Crystals of space group I4/mmm: mean nearest-neighbour distance and density

The mean nearest-neighbour distance and density of 15 crystals of space group I4/mmm were calculated with PBE, using VASP 6.6.1, and are collected in the table. The mean atomic mass column is obtained from the formula, not from the calculations.

| crystal | mean nearest-neighbour distance (Å) | mean atomic mass (u) | density (g/cm³) |
|---|---|---|---|
| Ga3Sb2P | 2.614 | 81 | 5.976 |
| AlCd2 | 3.050 | 84 | 6.612 |
| Eu2ZnSe3 | 2.951 | 101 | 6.281 |
| Al2Co2Ag | 2.534 | 56 | 6.840 |
| Zn4PbSe5 | 2.627 | 86 | 6.569 |
| Sr3V2O7 | 2.104 | 40 | 5.201 |
| TaGa3 | 2.709 | 98 | 10.086 |
| Fe2Pd | 2.617 | 73 | 9.111 |
| MgHg2 | 2.985 | 142 | 10.324 |
| Ga2Pd5Pt | 2.771 | 108 | 11.895 |
| Na2Ti2Sb2O | 2.602 | 57 | 4.593 |
| InPd3 | 2.820 | 109 | 10.941 |
| Co2NiSi6 | 2.313 | 38 | 4.926 |
| Li2InPb | 3.001 | 84 | 6.544 |
| GdPd2P2 | 2.500 | 86 | 8.504 |

The highest density belongs to Ga2Pd5Pt (11.895 g/cm³) and the lowest to Na2Ti2Sb2O (4.593 g/cm³). There is a general tendency for the mean atomic mass to increase with the density. Compare Fe2Pd with Eu2ZnSe3: the density is 9.111 g/cm³ and 6.281 g/cm³ respectively, so Fe2Pd has the higher density, yet its mean atomic mass is lower (73 u against 101 u). Why is Eu2ZnSe3 less dense than Fe2Pd when its atoms are heavier? They take up more room, 26.71 Å³ per atom compared with 13.25 Å³. Likewise, Al2Co2Ag and Ga3Sb2P do not follow the pattern. Al2Co2Ag has the higher density, 6.840 g/cm³ against 5.976 g/cm³. Its mean atomic mass, however, is lower than the one obtained for Ga3Sb2P: 56 u compared with 81 u. Density is mass per volume, and here the volume decides it: 22.40 Å³ per atom in Ga3Sb2P against 13.58 Å³ in Al2Co2Ag. Hence Ga3Sb2P is less dense despite its heavier atoms. Crystals that contain palladium (4 of them) have an average density of 10.113 g/cm³, and the others one of 6.723 g/cm³.

Volumes from PBE tend to be slightly larger than measured ones, which makes the densities slightly too low.